Films that contain germanium: work function, surface energy, density of states near the Fermi level and mean nearest-neighbour distance

The following table gives work function, surface energy, density of states near the Fermi level and mean nearest-neighbour distance for 9 films that contain germanium. Each value is a calculated one. The method is r2SCAN, and the program is VASP.

| crystal | crystal structure | film | work function (eV) | surface energy (J/m²) | DOS within 0.2 eV of the Fermi level (states/eV per atom) | mean nearest-neighbour distance (Å) |
|---|---|---|---|---|---|---|
| HfTiSiGe(010) | P2_1/m | 3.7 Å | 4.1 | 1.841 | 1.0 | 2.580 |
| TaGe2(0001) | P6_222 | 6.7 Å | 4.4 | 1.931 | 0.8 | 2.626 |
| TiNiGe2(100) | Pmn2_1 | 7.7 Å | 4.4 | 1.200 | 0.6 | 2.456 |
| NiPdSiGe(010) | Pmc2_1 | 5.9 Å | 4.3 | 1.680 | 0.5 | 2.342 |
| TiGe2(010) | Fddd | 6.4 Å | 4.7 | 1.256 | 0.5 | 2.601 |
| NiRu2Si2Ge(110) | P4/mmm | 8.4 Å | 4.8 | 1.102 | 0.4 | 2.441 |
| HfTiSi3Ge(100) | C2 | 8.6 Å | 4.1 | 1.649 | 0.4 | 2.524 |
| Pd6Si2Ge(10-10) | P-62m | 22.7 Å | 4.7 | 1.487 | 0.2 | 2.435 |
| Cu2GeSe3(010) | Imm2 | 17.5 Å | 4.8 | 0.322 | 0.1 | 2.361 |

In this table, the surface energy of TaGe2(0001) is the highest, at 1.931 J/m². That of Cu2GeSe3(010) is the lowest, at 0.322 J/m². The surface energy and the work function tend to move in opposite directions. A higher surface energy usually goes with a smaller work function. TaGe2(0001) and HfTiSi3Ge(100) go against this trend. TaGe2(0001) has the higher surface energy of the two, 1.931 J/m² against 1.649 J/m². Yet its work function is larger: 4.4 eV against 4.1 eV.